## Calculated lattice parameter b and band gap on the k-point mesh for crystals of space group Pmna that contain oxygen

We calculated the lattice parameter b and band gap on the k-point mesh of 7 crystals of space group Pmna that contain oxygen with PBE+U, using VASP, and collected the results in the table below. A gap below 0.1 eV counts as zero.

```
crystal,b (Å),gap on the k-point mesh (eV)
NaGa3Co2O8,6.032,1.25
Cr2Ga3AgO8,6.470,0.00
Cr5AgO8,6.449,0.30
LiGa3Fe2O8,5.898,2.14
LiCo5O8,5.714,0.84
LiGa3Co2O8,5.706,1.46
NaMn5O8,6.239,0.00
```

A larger lattice parameter b was, as a rule, accompanied by a smaller band gap on the k-point mesh. The comparison of NaGa3Co2O8 with LiCo5O8 ran counter to this: a lattice parameter b of 6.032 Å against 5.714 Å came with a band gap on the k-point mesh of 1.25 eV against 0.84 eV, so the band gap on the k-point mesh of NaGa3Co2O8 was larger. Averaged over the 3 crystals that contain lithium, the band gap on the k-point mesh was 1.48 eV. The remaining crystals averaged 0.39 eV.